Table of maximum gap near the Fermi level, distance to the site's neighbours and change in volume per atom for antimony-doped crystals that contain selenium

What follows are calculated maximum gap near the Fermi level, distance to the site's neighbours and change in volume per atom for 18 antimony-doped crystals that contain selenium. I did the calculations in VASP at the PBEsol level.

```
crystal      crystal structure                                                              defect  max. gap near the Fermi level (eV)  mean distance to neighbours (Å)  change in volume (%)
La2SeO2                  P-3m1                                          Sb-doped, cell of 30 atoms                                1.25                            3.207                 1.767
TlBiTeSe                   R3m                                          Sb-doped, cell of 28 atoms                                0.30                            3.168                -1.852
Zn3CdTe2Se2               Cmm2                                          Sb-doped, cell of 32 atoms                                0.96                            2.890                 0.517
MgPbSe2                   R-3m                                          Sb-doped, cell of 28 atoms                                0.43                            2.850                 1.676
MgSe                 rock salt                                          Sb-doped, cell of 32 atoms                                1.10                            2.826                 1.873
MnSe                 rock salt                                          Sb-doped, cell of 28 atoms                                0.35                            2.805                 2.101
Mg4Se3S                     Pm                                          Sb-doped, cell of 32 atoms                                1.45                            2.777                 2.618
Ge2SnTe2Se                P3m1                                          Sb-doped, cell of 24 atoms                                0.22                            2.766                -1.461
MgCdSeS                   Pmm2                                          Sb-doped, cell of 24 atoms                                0.67                            2.762                 2.368
Cd4Te3Se                  Pmm2                                          Sb-doped, cell of 32 atoms                                0.36                            2.740                 0.903
Mg2Hg2SeS3                Fmm2                                          Sb-doped, cell of 32 atoms                                0.21                            2.737                 2.166
Li2HfPbSe4                Pmm2                                          Sb-doped, cell of 32 atoms                                0.49                            2.723                -1.904
NbAg3Se4                 P-43m                                          Sb-doped, cell of 32 atoms                                1.13                            2.703                 0.377
NbCu3Se4                 P-42m   Sb-doped, −3% biaxial strain in the (001) plane, cell of 32 atoms                                1.00                            2.684                 0.014
CdHgSeS                    R3m  Sb-doped, −3% biaxial strain in the (0001) plane, cell of 28 atoms                                0.57                            2.670                 2.466
Zn2TeSe                     Pm                                          Sb-doped, cell of 24 atoms                                0.54                            2.574                -0.235
ZnSe                  wurtzite  Sb-doped, +2% biaxial strain in the (0001) plane, cell of 36 atoms                                0.86                            2.564                 0.788
Be3CdSeS3                 P3m1                                          Sb-doped, cell of 32 atoms                                0.34                            2.358                 1.658
```

I looked for a trend between change in volume per atom and maximum gap near the Fermi level, but the values look scattered. Of all the crystals here, Sb-doped Mg4Se3S has the largest change in volume per atom, 2.618 %, and Sb-doped Li2HfPbSe4 the smallest change in volume per atom, -1.904 %.